Below are the calculated maximum gap near the Fermi level, distance to the site's neighbours and change in volume per atom of 9 point defects in crystals that contain oxygen. All values come from N12 calculations in VASP.

| crystal | crystal structure | defect | max. gap near the Fermi level (eV) | mean distance to neighbours (Å) | change in volume (%) |
|---|---|---|---|---|---|
| BaNiO3 | P6_3mc | Pt-doped, cell of 30 atoms | 1.080 | 2.004 | 3.0 |
| AlAgO2 | Pna2_1 | Ge-doped, cell of 32 atoms | 0.969 | 1.748 | 1.9 |
| InAgO2 | R-3m | Hg-doped, cell of 28 atoms | 0.429 | 2.342 | 1.5 |
| WO3 | P6/mmm | 11.1% Ti | 0.764 | 1.920 | 0.5 |
| BaSrCa2Sb2O | I4mm | N-doped, cell of 35 atoms | 0.414 | 2.417 | 0.3 |
| LiNbO3 | R3c | 12.5% Ru | 1.583 | 2.086 | −0.2 |
| LaAlO3 | R-3c | Lu-doped, cell of 40 atoms | 3.843 | 2.613 | −0.8 |
| TaInO4 | P2/c | Zn-doped, cell of 24 atoms | 3.775 | 2.131 | −1.0 |
| ZrSiO4 | I4_1/amd | B-doped, cell of 48 atoms | 4.364 | 1.467 | −1.2 |

In this set, N-doped BaSrCa2Sb2O has the smallest maximum gap near the Fermi level, 0.414 eV, and B-doped ZrSiO4 the largest, 4.364 eV. As a tendency, the maximum gap near the Fermi level is smaller for the crystals with a larger change in volume per atom. The tendency fails for Pt-doped BaNiO3 and N-doped BaSrCa2Sb2O. Although Pt-doped BaNiO3 has the larger change in volume per atom, 3.0 % against 0.3 %, its maximum gap near the Fermi level of 1.080 eV is larger than the 0.414 eV of N-doped BaSrCa2Sb2O.